For 7 crystals of space group R3 that contain silicon, the table gives the Poisson's ratio, volume per atom and elastic constant C12 as obtained from SevenNet-l3i5 calculations carried out with SevenNet.

| crystal | Poisson's ratio | volume per atom (Å³) | C12 (GPa) |
|---|---|---|---|
| Si3Pb3N8 | 0.3779 | 13.22 | 101.0 |
| Hf3Si3N8 | 0.3082 | 11.70 | 105.0 |
| Co3IrSi3Ge | 0.3362 | 12.00 | 105.9 |
| HfZn2SiO6 | 0.3908 | 10.54 | 139.2 |
| Ni8Si7Ge | 0.4211 | 11.70 | 152.6 |
| Co3PdSi4 | 0.3910 | 11.75 | 175.6 |
| Ir8Si7Ge | 0.4305 | 13.66 | 228.8 |

If the crystals are compared in pairs, the one with the higher elastic constant C12 mostly has the higher Poisson's ratio too. The trend does not hold for Hf3Si3N8 and Si3Pb3N8. With 105.0 GPa, Hf3Si3N8 has the higher elastic constant C12 (against 101.0 GPa for Si3Pb3N8), but its Poisson's ratio is lower: 0.3082 against 0.3779. The highest elastic constant C12 in the table belongs to Ir8Si7Ge (228.8 GPa), the lowest to Si3Pb3N8 (101.0 GPa).